Using Quantum ESPRESSO and PBEsol, we obtained the mean nearest-neighbour distance and band gap of 15 crystals of space group R3 that contain nitrogen, listed in the table that follows.

```
crystal	mean nearest-neighbour distance (Å)	band gap (eV)
Cd2Ge2I3N3	2.28	0.00
Al5InN6	1.91	2.91
Zr3Ge3N8	1.90	2.22
Cd2Ge2N3Cl3	2.13	1.08
Cd2Ge2Br3N3	2.19	0.00
W2MoN3	1.98	0.00
Ge3Sn3N8	1.90	0.69
TaWMoN3	2.18	0.00
Ta5NbN6	1.97	0.00
AlGa5N6	1.92	2.26
CsCdN3O6	1.53	2.26
Hf3Sn3N8	2.04	1.11
Ga3InC6N12	1.38	1.90
CrAlMo4N6	2.06	0.00
GaIn3C6N12	1.40	2.04
```

Averaged over the 3 crystals that contain indium, the band gap is 2.28 eV. For the remaining crystals it is 0.80 eV. The band gap and the mean nearest-neighbour distance largely run against each other here: a larger band gap usually comes with a smaller mean nearest-neighbour distance. One exception is given by Al5InN6 and Ga3InC6N12: the band gap is larger for Al5InN6 (2.91 eV) than for Ga3InC6N12 (1.90 eV), while the mean nearest-neighbour distance is larger for Al5InN6 (1.91 Å) than for Ga3InC6N12 (1.38 Å).